# Films with (100) faces: calculated work function and surface energy

We calculated the work function and surface energy of 11 films with (100) faces with PBE in Quantum ESPRESSO. The results are collected in the table below.

```
crystal           crystal structure    film  work function (eV)  surface energy (J/m²)
Sr2CuBr2O2(100)              I4/mmm   4.0 Å                 5.4                    0.6
Al4GaN5(100)                   C2/m  12.6 Å                 5.1                    3.8
AlCu3(100)                     Pmmn   6.4 Å                 4.7                    1.3
GaRu2P(100)                    P2_1  14.3 Å                 4.5                    1.9
Ga3In2As3N2(100)               Imm2   5.8 Å                 4.5                    0.6
ZrNiP2(100)                  P4/nmm   3.6 Å                 4.5                    1.4
Fe2SiGe(100)                   P2_1   4.6 Å                 4.5                    1.4
InBi(100)                    P4/nmm  12.4 Å                 4.0                    0.4
GePb2(100)                    I-4m2   4.7 Å                 3.9                    0.2
NbMo2(100)                     Fmmm   6.4 Å                 3.8                    3.2
Ca2MgPdPt(100)                 Imm2   6.5 Å                 3.5                    0.9
```

For these crystals, the work function and the surface energy are not related in any obvious way. The work function is largest for Sr2CuBr2O2(100), at 5.4 eV, and smallest for Ca2MgPdPt(100), at 3.5 eV.